I calculated the band gaps of 8 crystals of space group P3m1 with G0W0@LDA, using ABINIT 10.8.3, and the values are collected below. The geometries used here had been relaxed with PBEsol in advance. I list the mean atomic mass for reference. It comes from the formula, not from the calculations.

| crystal | band gap (eV) | mean atomic mass (u) |
|---|---|---|
| SrGaSnH | 0.8 | 69 |
| Al2GaSb3 | 1.0 | 81 |
| Zn2TeSe | 1.2 | 84 |
| MgCd2Te2Se | 1.5 | 97 |
| Al2GaAs3 | 1.6 | 58 |
| Ga2InP3 | 1.7 | 58 |
| Al2GaP3 | 2.3 | 36 |
| Al2GaN3 | 4.4 | 28 |

The band gap ranges from 0.8 eV for SrGaSnH to 4.4 eV for Al2GaN3. Broadly, the mean atomic mass falls as the band gap rises across the table, though not in every case.

MgCd2Te2Se and SrGaSnH go against this. MgCd2Te2Se has the larger band gap of the two (1.5 eV against 0.8 eV), but its mean atomic mass of 97 u is higher than the 69 u of SrGaSnH. Averaged over the 4 crystals that contain aluminium, the band gap is 2.3 eV, against 1.3 eV for the rest. I see a steady fall in the band gap along Al2GaN3 4.4 eV, Al2GaP3 2.3 eV, Al2GaAs3 1.6 eV, Al2GaSb3 1.0 eV, a series in which one element moves down its group.